## Work function and density of states near the Fermi level across films that contain niobium

Below are work function and density of states near the Fermi level of 10 films that contain niobium. The values come from PW91 calculations run in SIESTA 5.4.2. The crystal structures used here had been relaxed with PBE.

```
crystal          crystal structure    film  work function (eV)  DOS within 0.2 eV of the Fermi level (states/eV per atom)
NbIr3(111)              Cu3Au type   6.8 Å               4.761                                                        0.8
Ta2NbRu3(110)               P4/mmm   4.3 Å               4.095                                                        1.1
TiNb3O8(010)                  Cmmm  10.4 Å               4.054                                                        0.6
TiNbSi2(100)                  Immm   7.1 Å               3.733                                                        0.7
Zr2Ti2NbN5(100)               C2/m  18.2 Å               3.722                                                        0.4
TiNbB2(100)                 Pmn2_1   9.3 Å               3.673                                                        0.5
HfNbN2(010)                   C2/m   7.7 Å               3.534                                                        0.6
TiNbN2(11-20)                P-6m2   8.9 Å               3.390                                                        0.7
Hf5NbC6(010)                  C2/m  14.7 Å               2.973                                                        0.3
Ti4NbN5(001)                  Immm  22.8 Å               2.793                                                        0.4
```

Work function and density of states near the Fermi level tend to rise together: where work function is larger, density of states near the Fermi level is usually higher. Compare Zr2Ti2NbN5(100) and TiNbN2(11-20): work function is 3.722 eV and 3.390 eV, density of states near the Fermi level is 0.4 states/eV per atom and 0.7 states/eV per atom. So Zr2Ti2NbN5(100) has the larger work function but the lower density of states near the Fermi level.